Results for films with (101) faces: surface energy and mean nearest-neighbour distance

The table lists the surface energy and mean nearest-neighbour distance of 15 films with (101) faces, calculated with PET-OMat-S in UPET 0.3.1.

| crystal | crystal structure | film | surface energy (J/m²) | mean nearest-neighbour distance (Å) |
|---|---|---|---|---|
| In(101) | I4/mmm | 13.8 Å | 0.3 | 3.330 |
| Bi2SO2(101) | I4/mmm | 3.7 Å | 0.3 | 2.282 |
| AlIn(101) | P4/mmm | 5.1 Å | 0.4 | 2.998 |
| PtS(101) | P4_2/mmc | 6.0 Å | 0.6 | 2.275 |
| AgAu(101) | P4/mmm | 9.6 Å | 0.7 | 2.916 |
| BaFe2As2(101) | I4/mmm | 11.4 Å | 0.8 | 2.533 |
| LaNi2As2(101) | I4/mmm | 7.6 Å | 0.8 | 2.456 |
| SrCo2As2(101) | I4/mmm | 11.3 Å | 0.8 | 2.459 |
| PtSi4(101) | P4/nbm | 7.3 Å | 0.9 | 2.419 |
| CaCo2Ge2(101) | I4/mmm | 3.7 Å | 1.3 | 2.424 |
| Zr2Fe(101) | I4/mcm | 8.3 Å | 1.6 | 2.547 |
| Zr2Si(101) | I4/mcm | 10.3 Å | 1.9 | 2.733 |
| V8Au(101) | I4/mmm | 5.8 Å | 2.4 | 2.469 |
| Ta2Si(101) | I4/mcm | 5.8 Å | 2.5 | 2.567 |
| CoMo2(101) | I4/mcm | 3.7 Å | 2.8 | 2.364 |

The surface energy does not follow the mean nearest-neighbour distance in any recognisable way within this table. BaFe2As2(101) and Ta2Si(101) have nearly the same mean nearest-neighbour distance, 2.533 Å and 2.567 Å, but clearly different surface energy: 0.8 J/m² against 2.5 J/m².